Computed minimum direct gaps of crystals that contain lead

We calculated minimum direct gaps for 8 crystals that contain lead. The method was PBEsol and the program was Quantum ESPRESSO 7.5. The results are collected in the table below. Before these calculations, each structure had been relaxed with rev-vdW-DF2. One column needs no calculation at all. The mean atomic mass comes straight from the chemical formula.

```
crystal           mean atomic mass (u)  minimum direct gap (eV)
HgPbSeS (P6_3mc)                 129.7                    0.623
PbSnS2 (Pmc2_1)                   97.5                    0.902
Sn7PbO8 (Cm)                      72.9                    1.188
CdPbSeS (P6_3mc)                 107.7                    1.191
MgPbS2 (R3m)                      73.9                    1.679
SnPbO2 (Pma2)                     89.5                    1.791
PbTiO3 (P4mm)                     60.6                    2.229
PbZrO3 (P4mm)                     69.3                    2.562
```

The minimum direct gap and the mean atomic mass tend to move in opposite directions. A crystal with a larger minimum direct gap usually has a lower mean atomic mass. SnPbO2 and Sn7PbO8 go against this tendency. SnPbO2 has the larger minimum direct gap of the two (1.791 eV and 1.188 eV), but its mean atomic mass of 89.5 u is higher than that of Sn7PbO8, which is 72.9 u. Averaged over the 4 crystals that contain sulfur, the minimum direct gap is 1.099 eV. Averaged over all other crystals, it is 1.942 eV.